Listed below are 14 crystals that contain lead together with their density, minimum direct gap, effective hole mass and mean nearest-neighbour distance, as calculated with SCAN using VASP.

```json
[
  {"crystal": "HfTiPb2O6 (Fm-3m)", "density (g/cm³)": 9.495, "minimum direct gap (eV)": 2.9, "hole mass (mₑ)": 0.5, "mean nearest-neighbour distance (Å)": 2.1424},
  {"crystal": "PbSe (rock salt)", "density (g/cm³)": 8.173, "minimum direct gap (eV)": 0.6, "hole mass (mₑ)": 0.1, "mean nearest-neighbour distance (Å)": 3.0749},
  {"crystal": "CsPbBr3 (Pnma)", "density (g/cm³)": 5.103, "minimum direct gap (eV)": 3.3, "hole mass (mₑ)": 1.5, "mean nearest-neighbour distance (Å)": 3.1006},
  {"crystal": "ZrTiPb2O6 (P4mm)", "density (g/cm³)": 7.934, "minimum direct gap (eV)": 2.5, "hole mass (mₑ)": 0.5, "mean nearest-neighbour distance (Å)": 2.0660},
  {"crystal": "Na2PbO2 (C2/c)", "density (g/cm³)": 4.996, "minimum direct gap (eV)": 2.3, "hole mass (mₑ)": 5.4, "mean nearest-neighbour distance (Å)": 2.1928},
  {"crystal": "KPbBr3 (Pnma)", "density (g/cm³)": 4.890, "minimum direct gap (eV)": 3.7, "hole mass (mₑ)": 1.8, "mean nearest-neighbour distance (Å)": 3.0662},
  {"crystal": "TaPb2BiO6 (C2/m)", "density (g/cm³)": 10.064, "minimum direct gap (eV)": 2.5, "hole mass (mₑ)": 0.5, "mean nearest-neighbour distance (Å)": 2.1231},
  {"crystal": "HfTiPb2O6 (P4mm)", "density (g/cm³)": 9.194, "minimum direct gap (eV)": 3.2, "hole mass (mₑ)": 0.5, "mean nearest-neighbour distance (Å)": 2.0365},
  {"crystal": "Nb2Pb4O9 (P-3m1)", "density (g/cm³)": 8.101, "minimum direct gap (eV)": 2.9, "hole mass (mₑ)": 1.5, "mean nearest-neighbour distance (Å)": 2.1130},
  {"crystal": "Pb4Se3S (P-6m2)", "density (g/cm³)": 6.562, "minimum direct gap (eV)": 1.3, "hole mass (mₑ)": 0.3, "mean nearest-neighbour distance (Å)": 2.9501},
  {"crystal": "Ba2TiPbO6 (P4/mmm)", "density (g/cm³)": 7.341, "minimum direct gap (eV)": 1.5, "hole mass (mₑ)": 1.3, "mean nearest-neighbour distance (Å)": 2.1857},
  {"crystal": "RbPbI2Br (P4/mmm)", "density (g/cm³)": 4.438, "minimum direct gap (eV)": 1.6, "hole mass (mₑ)": 0.1, "mean nearest-neighbour distance (Å)": 3.3005},
  {"crystal": "PbTiO3 (cubic perovskite)", "density (g/cm³)": 8.271, "minimum direct gap (eV)": 2.0, "hole mass (mₑ)": 0.4, "mean nearest-neighbour distance (Å)": 2.1295},
  {"crystal": "Ti2SnPbO6 (P4/mmm)", "density (g/cm³)": 7.162, "minimum direct gap (eV)": 1.6, "hole mass (mₑ)": 0.4, "mean nearest-neighbour distance (Å)": 2.1181}
]
```

Among these crystals, KPbBr3 has the largest minimum direct gap, at 3.7 eV, and PbSe the smallest, at 0.6 eV. A crystal with a larger effective hole mass usually also has a larger minimum direct gap, with some exceptions. The comparison of Na2PbO2 with HfTiPb2O6 (P4mm) departs from the trend: the effective hole mass is 5.4 mₑ for Na2PbO2 and 0.5 mₑ for HfTiPb2O6 (P4mm), but the minimum direct gap is 2.3 eV and 3.2 eV, so Na2PbO2 has the smaller value. Another counterexample is given by Ba2TiPbO6 and PbTiO3. With 1.3 mₑ, the effective hole mass of Ba2TiPbO6 is larger than the 0.4 mₑ of PbTiO3, whereas the minimum direct gap of Ba2TiPbO6, 1.5 eV, is smaller than that of PbTiO3, 2.0 eV.